# Table of formation energy, lattice parameter c and band gap for crystals of space group P-4c2

VASP 6.6.1 was used to calculate the formation energy, lattice parameter c and band gap of 10 crystals of space group P-4c2 with PBEsol, and the results were entered in the table.

```
crystal  formation energy (eV/atom)    c (Å)  band gap (eV)
Ru2Ge3                        -0.38   9.2299          0.338
Os2Si3                        -0.48   8.8800          0.688
Ga3Co2                        -0.18   8.3422          0.000
Fe2Si3                        -0.55   8.3728          0.202
Ru2Sn3                        -0.20   9.9004          0.000
Co2Sn3                        -0.03   9.6279          0.000
Co2Pb3                         0.35  10.0827          0.000
Ru2Pb3                         0.29  10.2692          0.179
Ru2Si3                        -0.67   8.8450          0.368
Co2Si3                        -0.43   8.3090          0.000
```

The table showed a tendency for crystals of higher formation energy to have a larger lattice parameter c. An exception was Ga3Co2: its formation energy of -0.18 eV/atom was higher than the -0.48 eV/atom of Os2Si3, yet its lattice parameter c, 8.3422 Å, was smaller than that of Os2Si3, 8.8800 Å. Of the crystals listed, Co2Pb3 had the highest formation energy, 0.35 eV/atom, and Ru2Si3 had the lowest formation energy, -0.67 eV/atom. Where a single element was replaced by the one below it in its group, the formation energy increased each time (Ru2Si3 -0.67 eV/atom, Ru2Ge3 -0.38 eV/atom, Ru2Sn3 -0.20 eV/atom, Ru2Pb3 0.29 eV/atom). For the 4 crystals that contain silicon, the mean formation energy came to -0.53 eV/atom. The remaining crystals averaged -0.03 eV/atom.